For 7 crystals of four elements, the table gives the density, mean nearest-neighbour distance and band gap as calculated with r2SCAN using the unnamed code. Unlike the other columns, the mean atomic mass follows directly from the formula.

| crystal | structure | mean atomic mass (u) | density (g/cm³) | mean nearest-neighbour distance (Å) | band gap (eV) |
|---|---|---|---|---|---|
| Al2GaInSb4 | Cm | 91 | 4.9 | 2.6859 | 0.498 |
| In7Sb2As4P | R3m | 98 | 5.5 | 2.6534 | 0.000 |
| Fe2Co3Ni2Pd | Pmmm | 64 | 9.2 | 2.4725 | 0.000 |
| ZrNbCN | P4mm | 53 | 7.4 | 2.2434 | 0.000 |
| ZnCdSnO4 | Pmc2_1 | 51 | 7.2 | 2.0580 | 1.429 |
| HfTi2SiO8 | Pm | 36 | 5.8 | 1.8878 | 2.173 |
| Mg4ZrGeO8 | I-4 | 28 | 3.6 | 1.8801 | 3.888 |

The largest mean nearest-neighbour distance is found for Al2GaInSb4 and the smallest for Mg4ZrGeO8, with 2.6859 Å and 1.8801 Å. Where the mean atomic mass is higher, the mean nearest-neighbour distance is usually larger as well. One exception is In7Sb2As4P. It has a higher mean atomic mass than Al2GaInSb4, 98 u against 91 u, but a smaller mean nearest-neighbour distance, 2.6534 Å against 2.6859 Å.